### Computed basal-plane Drude plasma energy, density and electron mean free path at 300 K across crystals that contain magnesium

The table below lists the basal-plane Drude plasma energy, density and electron mean free path at 300 K of 15 crystals that contain magnesium, calculated with r2SCAN in the unnamed plane-wave code.

| crystal | structure | basal-plane Drude plasma energy (eV) | density (g/cm³) | electron mean free path at 300 K (nm) |
|---|---|---|---|---|
| Y3Mg2Sn | P-3m1 | 2.09 | 4.490 | 6.9 |
| MgZr3 | I4/mmm | 2.32 | 5.495 | 4.5 |
| Y3Mg2In | P-3m1 | 2.82 | 4.402 | 5.0 |
| Y3Mg2Zn | P-3m1 | 3.63 | 4.071 | 2.9 |
| MgZr2Ti | P4/mmm | 3.71 | 4.885 | 3.9 |
| BaMgGa | P4/nmm | 3.93 | 4.178 | 4.6 |
| BaMgAl3 | I-4m2 | 4.27 | 3.195 | 10.5 |
| BaMgIn3 | I-4m2 | 4.42 | 5.694 | 9.4 |
| SrMg2InGe | I4mm | 4.71 | 4.217 | 15.7 |
| SrMg2AlIn | I4mm | 4.79 | 3.436 | 9.5 |
| MgNbPt2 | P4/mmm | 5.51 | 13.310 | 18.1 |
| MgTaPt2 | P4/mmm | 5.60 | 15.621 | 17.0 |
| Mg2InN | R-3m | 6.10 | 4.347 | 6.3 |
| LiMg | P4/mmm | 7.25 | 1.286 | 16.8 |
| MgB2 | P6/mmm | 7.25 | 2.662 | 18.4 |

Mean basal-plane Drude plasma energy: 2.85 eV for the 3 crystals that contain yttrium, 4.99 eV for all others. Where basal-plane Drude plasma energy is higher, electron mean free path at 300 K is usually longer too. One exception: MgZr2Ti has the higher basal-plane Drude plasma energy (3.71 eV against 2.09 eV for Y3Mg2Sn), yet its electron mean free path at 300 K (3.9 nm) is shorter than that of Y3Mg2Sn (6.9 nm).